Crystals of space group I4/mmm: computed net spin moment per atom and elastic constant C33

The calculations covered 15 crystals of space group I4/mmm. They were done in the unnamed plane-wave code with PBEsol. The table records the net spin moment per atom and elastic constant C33 for each.

```
crystal	net moment per atom (μB)	C33 (GPa)
Hf2TiVN4	0.148	632.00
MnFe2Pt5	1.431	329.37
Fe2PdPt5	1.070	324.94
ThAl8Fe4	0.389	304.02
MnCo5Ni2	1.413	282.43
MnCo5Pd2	1.552	271.40
Ru2Ge3	0.170	268.11
NiAgRh2	0.337	261.02
AlFe7	1.726	208.45
ThMn2Ge2	0.755	200.50
Sc2Zn4FeGe2	0.200	145.21
Ba2Fe2Se2Cl2O	0.887	81.10
Ba2Fe2Se2OF2	0.878	77.57
CsCr2P2	0.885	55.72
SrVBi2	0.726	48.38
```

In these crystals, the elastic constant C33 did not follow the net spin moment per atom in any clear way.